**Work function and density of states near the Fermi level of films with (001) faces**

In this example, 19 films with (001) faces are compared. Their work function and density of states near the Fermi level were calculated with r2SCAN, using the unnamed code. The structures were not relaxed in these calculations. They had already been relaxed with PBEsol.

| crystal | crystal structure | film | work function (eV) | DOS within 0.2 eV of the Fermi level (states/eV per atom) |
|---|---|---|---|---|
| Ga4Ru3(001) | C2/m | 4.8 Å | 4.24 | 1.108 |
| NiPt3(001) | C2/c | 6.6 Å | 5.46 | 1.052 |
| Hf2Cu(001) | I4/mmm | 22.0 Å | 3.86 | 1.040 |
| Ta6Mo(001) | C2/m | 14.5 Å | 3.78 | 0.998 |
| WMo2(001) | Cmcm | 4.4 Å | 4.51 | 0.900 |
| NiPd2RuGe2(001) | P-4m2 | 19.2 Å | 4.72 | 0.792 |
| TiSe(001) | Pnma | 6.2 Å | 3.98 | 0.774 |
| TaW6(001) | C2/m | 7.0 Å | 4.05 | 0.692 |
| Fe2Si(001) | I4/mmm | 4.4 Å | 4.55 | 0.677 |
| Co(001) | fcc | 8.7 Å | 4.41 | 0.665 |
| Pd4S(001) | P-42_1c | 8.3 Å | 4.70 | 0.558 |
| FeCo(001) | Imma | 7.9 Å | 4.90 | 0.553 |
| MnSe2(001) | – | 9 Å, Se at the surface | 4.79 | 0.485 |
| CoNiSi2(001) | P2_1 | 13.3 Å | 4.82 | 0.457 |
| NiGe(001) | – | 12 Å, Ge at the surface | 4.48 | 0.424 |
| CuAsS(001) | Pnma | 10.7 Å | 4.95 | 0.419 |
| In5Ag2(001) | C2/m | 21.3 Å | 4.04 | 0.399 |
| PtBi2(001) | Pa-3 | 13.4 Å | 3.94 | 0.355 |
| HfTiSi4(001) | C2/m | 6.4 Å | 4.83 | 0.343 |

The density of states near the Fermi level ranges from 0.343 states/eV per atom for HfTiSi4(001) to 1.108 states/eV per atom for Ga4Ru3(001). A clear link between density of states near the Fermi level and work function is not apparent in this set of crystals.